Below are the elastic constant C44, volume per atom and elastic constant C11 for 11 crystals of three elements, calculated with rigid-ion Morse as implemented in LAMMPS 22 Jul 2025.

```
crystal   structure  C44 (GPa)  volume per atom (Å³)  C11 (GPa)
MgSiO3          R3c         77                 8.896      423.4
CrFe3O6          R3        123                 9.587      386.9
Sc2Sn2O7      Fd-3m         74                12.174      342.9
MgAl2O4      spinel        121                 9.391      268.1
CaSnO3          R-3         64                13.373      247.4
Ca3MgO4      P4/mmm         52                12.791      210.7
ZnCoO2         P3m1         41                11.794      190.8
Ca3Zn2O5       R-3m         83                11.735      185.9
CaZn5O6        P31m         37                12.522      183.1
Zn2GeO4       I-42d         68                12.047      150.2
SrMgO2         R-3m         67                12.952      142.5
```

The volume per atom spans from 8.896 Å³ for MgSiO3 up to 13.373 Å³ for CaSnO3. As a rough rule in this table, the elastic constant C44 is lower for crystals whose volume per atom is larger, although not every pair follows it.

One pair that goes against the trend is CaSnO3 and CaZn5O6. The volume per atom is 13.373 Å³ for CaSnO3 and 12.522 Å³ for CaZn5O6, while the elastic constant C44 is 64 GPa and 37 GPa, so the elastic constant C44 of CaSnO3 is higher despite its larger volume per atom. ZnCoO2 and Ca3Zn2O5 have nearly the same volume per atom (11.794 Å³ and 11.735 Å³), yet their elastic constant C44 differs clearly, at 41 GPa and 83 GPa. Splitting the table, the 4 crystals that contain calcium come to a mean volume per atom of 12.605 Å³, and the others to 10.977 Å³.